### Overview of Young's modulus, Debye temperature and elastic constant C12 in crystals of space group P3m1 that contain carbon

The table below lists the Young's modulus, Debye temperature and elastic constant C12 of 15 crystals of space group P3m1 that contain carbon, all calculated with GFN1-xTB in tblite.

| crystal | Young's modulus (GPa) | elastic Debye temperature (K) | C12 (GPa) |
|---|---|---|---|
| TaSi3Ge2C2 | 75 | 294.6 | 66.0 |
| Si2Ge3C | 71 | 315.5 | 89.1 |
| SiC2 | 388 | 1113.6 | 137.7 |
| NbSi5C6 | 253 | 766.5 | 120.3 |
| Si7SnC8 | 313 | 852.2 | 126.9 |
| Ge5PbC6 | 236 | 525.2 | 90.3 |
| TaSi5C6 | 258 | 681.8 | 122.6 |
| Si7GeSnC7 | 237 | 698.1 | 92.2 |
| Si5PbC6 | 289 | 708.8 | 114.5 |
| Ge5Sn2C | 42 | 193.7 | 78.3 |
| Si5SnC6 | 309 | 816.8 | 127.8 |
| GeC | 266 | 623.6 | 92.1 |
| SiC7 | 753 | 1668.9 | 143.2 |
| TaSi3Ge3C | 95 | 322.4 | 73.4 |
| Si3Ge3PbC | 96 | 324.0 | 59.0 |

A higher elastic constant C12 tends to go with a higher Debye temperature, although not in every case. One exception is Ge5Sn2C against Si3Ge3PbC: Ge5Sn2C has the higher elastic constant C12 (78.3 GPa against 59.0 GPa), yet its Debye temperature is lower, at 193.7 K compared with 324.0 K. Taking only the 8 crystals that contain germanium, the mean elastic constant C12 is 80.0 GPa. For the others it is 127.6 GPa.